Crystals that contain potassium: calculated minimum direct gaps

The table lists the minimum direct gaps of 11 crystals that contain potassium, as calculated with PBEsol+D3 in SIESTA. Before these calculations, the structures were relaxed with r2SCAN. The mean atomic mass is not a result of the calculations, but follows directly from the formula.

```
crystal	structure	minimum direct gap (eV)	mean atomic mass (u)
RbKInAgCl6	F-43m	0.9	56
RbKNaInCl6	F-43m	3.0	48
RbKLiInCl6	F-43m	2.7	46
KBrO3	R3m	3.7	33
KH2N	P4_2/ncm	2.5	14
K2TeBr6	Fm-3m	2.2	76
K2SnBr6	Fm-3m	1.1	75
KSbO3	R-3	3.1	42
K2CaC2O6	R-3m	4.4	22
K2SeBr6	Fm-3m	1.8	71
K2SnCl6	Fm-3m	2.3	46
```

The minimum direct gap is largest for K2CaC2O6, at 4.4 eV, and smallest for RbKInAgCl6, at 0.9 eV. As a general tendency, the mean atomic mass is lower where the minimum direct gap is larger. An exception is found in K2TeBr6 and RbKInAgCl6: although the minimum direct gap of K2TeBr6 is larger (2.2 eV against 0.9 eV), its mean atomic mass is higher than that of RbKInAgCl6 (76 u against 56 u). Similarly, KSbO3 and KH2N do not conform. The minimum direct gap of KSbO3, 3.1 eV, is larger than the 2.5 eV of KH2N. Even so, the mean atomic mass of KSbO3 (42 u) is higher than that of KH2N (14 u). The mean minimum direct gap is 3.7 eV for the 3 crystals that contain oxygen and 2.1 eV for the others. Whether all of these crystals can actually be made is not settled by calculations of this kind, and some exist only on paper.